# Calculated mean nearest-neighbour distance and shear modulus for crystals that contain carbon

Below are 7 crystals that contain carbon. For each one, the table gives mean nearest-neighbour distance and shear modulus. The values come from r2SCAN+rVV10 calculations in the unnamed plane-wave code.

| crystal | mean nearest-neighbour distance (Å) | shear modulus (GPa) |
|---|---|---|
| TaC (zinc blende) | 2.0799 | 91.8 |
| Se2C (Pa-3) | 1.6923 | 3.7 |
| Ti4C3N (Pm-3m) | 2.1470 | 212.4 |
| Ti2CN (P4/mmm) | 2.1337 | 213.9 |
| ZrC (zinc blende) | 2.1991 | 39.9 |
| Ti4CN3 (Pm-3m) | 2.1231 | 222.2 |
| ZrC (NiAs type) | 2.3503 | 137.9 |

There is no clear link between mean nearest-neighbour distance and shear modulus in these data.